## Calculated electron affinity, ionisation energy and band gap of films with (110) faces

Values of electron affinity, ionisation energy and band gap are given for 8 films with (110) faces. All were calculated with HSE06 in VASP. Lattice parameters and atomic positions come from an earlier relaxation with r2SCAN.

```
crystal       crystal structure    film  electron affinity (eV)  ionisation energy (eV)  band gap (eV)
CsCl(110)             CsCl type  14.1 Å                    0.92                   6.335          5.418
CuI(110)            zinc blende  12.6 Å                    2.69                   5.600          2.910
InAgSe2(110)              I-42d   4.3 Å                    3.70                   6.517          2.819
AlAs(110)           zinc blende   4.0 Å                    3.43                   6.173          2.747
Mg2C(110)          antifluorite  11.5 Å                    3.12                   4.302          1.184
PbO2(110)                rutile  10.6 Å                    7.37                   8.046          0.675
ScNiSb(110)        half-Heusler   8.5 Å                    3.44                   3.940          0.499
AuO(110)                 P2_1/c  14.0 Å                    6.33                   6.819          0.491
```

Where the electron affinity is larger, the band gap is mostly smaller. An exception is InAgSe2(110): its electron affinity is larger than that of Mg2C(110) (3.70 eV against 3.12 eV), but its band gap is larger (2.819 eV against 1.184 eV). Although AlAs(110) and ScNiSb(110) are close in electron affinity, at 3.43 eV and 3.44 eV, they differ clearly in band gap, at 2.747 eV and 0.499 eV.